Calculated band gaps of crystals of three elements

For 11 crystals of three elements, the band gaps were computed with HSE06, using VASP 6.6.1. The results are given in the table. All structures used here were first relaxed with rev-vdW-DF2. Unlike the other columns, the mean atomic mass follows from the chemical formula and needs no calculation.

| crystal | band gap (eV) | mean atomic mass (u) |
|---|---|---|
| HgPbSe2 (P-6m2) | 0.0 | 141 |
| HfPtSe4 (P2_1/m) | 1.1 | 115 |
| Cd4TeSe3 (P4/mmm) | 0.0 | 102 |
| CdSnSe2 (P4mm) | 0.0 | 97 |
| MnPTe3 (C2/m) | 0.0 | 94 |
| HfPtS4 (P2/m) | 1.4 | 84 |
| SnPbCl4 (C2/m) | 3.4 | 78 |
| Ge2Sb2S5 (P-3m1) | 0.7 | 61 |
| MnCdCl4 (P2/m) | 4.3 | 52 |
| CrPCl (P3m1) | 1.2 | 39 |
| ScHO2 (Cmc2_1) | 6.3 | 19 |

The band gap and the mean atomic mass tend to move in opposite directions here: a larger band gap usually comes with a lower mean atomic mass. Compare HfPtSe4 with MnPTe3. Although HfPtSe4 has the larger band gap (1.1 eV versus 0.0 eV), its mean atomic mass of 115 u is higher than the 94 u of MnPTe3. HfPtS4 and Ge2Sb2S5 do not follow the tendency either. Although the band gap of HfPtS4 is larger (1.4 eV versus 0.7 eV), HfPtS4 has a mean atomic mass that is higher than that of Ge2Sb2S5, 84 u versus 61 u. The 4 crystals that contain selenium have a mean band gap of 0.3 eV, compared with 2.5 eV for the others.